I ran HSE06@PBE calculations in GPAW for 9 crystals of space group R-3. The table gives their minimum direct gaps. The geometries come from an earlier relaxation with r2SCAN. That is not the method behind the values here. The mean atomic mass was not calculated. It is read off from the formula of each crystal.

| crystal | mean atomic mass (u) | minimum direct gap (eV) |
|---|---|---|
| AlInSe3 | 76 | 1.081 |
| LaSn2BiO6 | 68 | 2.381 |
| CsAuC2N2 | 64 | 4.312 |
| ZnGeO3 | 37 | 4.509 |
| Li2TaNbO6 | 38 | 4.913 |
| Sr6Li2SbAsO12 | 42 | 5.212 |
| LiAsO3 | 26 | 6.011 |
| CdSnF6 | 43 | 6.113 |
| CaZnC2O6 | 23 | 7.138 |

The minimum direct gap of CaZnC2O6 is the largest here, 7.138 eV. The minimum direct gap of AlInSe3 is the smallest, 1.081 eV. Crystals with a larger minimum direct gap mostly have a lower mean atomic mass. It is a tendency, not a strict rule. CdSnF6 and ZnGeO3 go against this. CdSnF6 has the larger minimum direct gap, 6.113 eV against 4.509 eV. Yet its mean atomic mass is higher, 43 u against 37 u.